The mean nearest-neighbour distance, formation energy, minimum optical phonon frequency and maximum zone-centre phonon frequency without LO shift shown here for 15 crystals of space group C222 come from MACE-MPA-0 calculations run in MACE.

```
crystal,mean nearest-neighbour distance (Å),formation energy (eV/atom),min. optical phonon at Γ (cm⁻¹),"max. phonon at Γ, no LO shift (cm⁻¹)"
In8NiAu,2.74,-0.079,38.62,152.4
ZrHf2TiSe8,2.60,-1.111,-83.57,202.0
Al8CoCu2Pt,2.52,-0.394,70.67,330.9
HfTa2Si6,2.59,-0.455,109.25,370.9
Ta2MoSi6,2.56,-0.479,133.10,401.9
TiTa2Si6,2.56,-0.507,123.13,409.2
Hf2CoRu3Si4,2.46,-0.726,-32.54,477.9
GePb2O6,1.91,-0.978,-104.51,730.2
Zr2GeO6,1.86,-2.747,-37.75,865.5
Ti2SnO6,1.83,-2.602,-58.24,868.8
Hf2GeO6,1.84,-2.886,-65.81,893.9
Ti2GeO6,1.78,-2.717,-50.58,925.1
Hf2CO6,1.63,-2.585,-74.25,994.7
Ge2CO6,1.56,-1.395,-168.08,1066.5
GeC2O6,1.43,-1.073,-340.72,1122.7
```

- On the whole, a higher maximum zone-centre phonon frequency without LO shift goes along with a lower formation energy in this table.
- Compare GeC2O6 with Zr2GeO6. Although the maximum zone-centre phonon frequency without LO shift of GeC2O6 is higher (1122.7 cm⁻¹ against 865.5 cm⁻¹), its formation energy is higher, at -1.073 eV/atom against -2.747 eV/atom.
- The series Ti2GeO6 -2.717 eV/atom, Zr2GeO6 -2.747 eV/atom, Hf2GeO6 -2.886 eV/atom swaps one element for the next one down its group, and each time the formation energy goes down.

Heads-up on the phonon frequencies: negative entries mark imaginary frequencies, which show that the structure is unstable in this form.